Each row gives electron affinity, minimum direct gap and ionisation energy for one of 8 films that contain zinc. The values come from PBE+D3(BJ) calculations in CP2K 2026.2. Relaxation of the structures was done earlier with PBEsol, not with the method used here.

| crystal | crystal structure | film | electron affinity (eV) | minimum direct gap (eV) | ionisation energy (eV) |
|---|---|---|---|---|---|
| ZnS(11-20) | wurtzite | 11.3 Å | 3.517 | 2.63 | 6.14 |
| MgZn3O4(11-20) | R3m | 8.1 Å | 4.144 | 1.59 | 5.72 |
| Mg5ZnO6(010) | Cmmm | 6.3 Å | 1.909 | 3.43 | 4.26 |
| LiZnN(110) | half-Heusler | 8.6 Å | 3.185 | 0.65 | 3.84 |
| MgZn2O3(11-20) | P3m1 | 9.7 Å | 4.054 | 1.67 | 5.69 |
| ZnCdHgTe3(11-20) | P3m1 | 6.7 Å | 3.532 | 1.52 | 5.05 |
| ZnTe(10-10) | wurtzite | 11.1 Å | 3.376 | 1.71 | 5.09 |
| MgZnO2(11-20) | P3m1 | 8.2 Å | 3.571 | 2.12 | 5.68 |

Of all crystals listed, MgZn3O4(11-20) has the largest electron affinity (4.144 eV) and Mg5ZnO6(010) the smallest (1.909 eV). A larger electron affinity tends to go with a higher ionisation energy. This is a tendency, not a strict rule. Compare MgZn2O3(11-20) with ZnS(11-20). The electron affinity is 4.054 eV for MgZn2O3(11-20) and 3.517 eV for ZnS(11-20). The ionisation energy is 5.69 eV for MgZn2O3(11-20) and 6.14 eV for ZnS(11-20), so MgZn2O3(11-20) has the lower ionisation energy despite its larger electron affinity.